## Work function, mean nearest-neighbour distance, surface energy and band gap results for films that contain tellurium

For 11 films that contain tellurium, the work function, mean nearest-neighbour distance, surface energy and band gap were calculated at the PBE level in the unnamed code. The results are tabulated below.

\begin{tabular}{lrrrrrr}
\hline
crystal & crystal structure & film & work function (eV) & mean nearest-neighbour distance (Å) & surface energy (J/m²) & band gap (eV) \\
\hline
VTeO(100) & Cmmm & 9.6 Å & 5.0 & 2.1113 & 0.19 & 0.000 \\
B2Te5(100) & I4/m & 4.0 Å & 5.2 & 2.3864 & 0.27 & 0.000 \\
Cu2TeSe(11-20) & P-6m2 & 10.1 Å & 5.0 & 2.4688 & 0.21 & 0.000 \\
Ni3Te2(010) & P2\_1/m & 11.5 Å & 4.6 & 2.4783 & 0.74 & 0.000 \\
Pt3Te4Se2(010) & Cm & 7.9 Å & 4.8 & 2.5592 & 0.69 & 0.000 \\
TaTeS(001) & F-43m & 16.0 Å & 4.7 & 2.5668 & 0.24 & 0.000 \\
PdTe2(10-10) & CdI2 type & 14.2 Å & 4.8 & 2.6854 & 0.35 & 0.000 \\
CsVAs2Te7(100) & C2 & 15.9 Å & 4.6 & 2.7291 & 0.15 & 0.000 \\
Ge2BiSbTe5(010) & Cm & 9.2 Å & 4.6 & 2.8239 & 0.17 & 0.000 \\
ZrGeTe(100) & P4/nmm & 9.6 Å & 4.3 & 2.8459 & 1.14 & 0.000 \\
PtSn3Te8(10-10) & P-3m1 & 7.4 Å & 4.8 & 2.8460 & 0.23 & 0.000 \\
\hline
\end{tabular}

Crystals with a larger work function generally had a smaller mean nearest-neighbour distance. Against the tendency, PtSn3Te8(10-10) shows a larger work function than Ni3Te2(010) (4.8 eV vs. 4.6 eV), while its mean nearest-neighbour distance is larger (2.8460 Å vs. 2.4783 Å). The mean nearest-neighbour distance was largest for PtSn3Te8(10-10) (2.8460 Å) and smallest for VTeO(100) (2.1113 Å).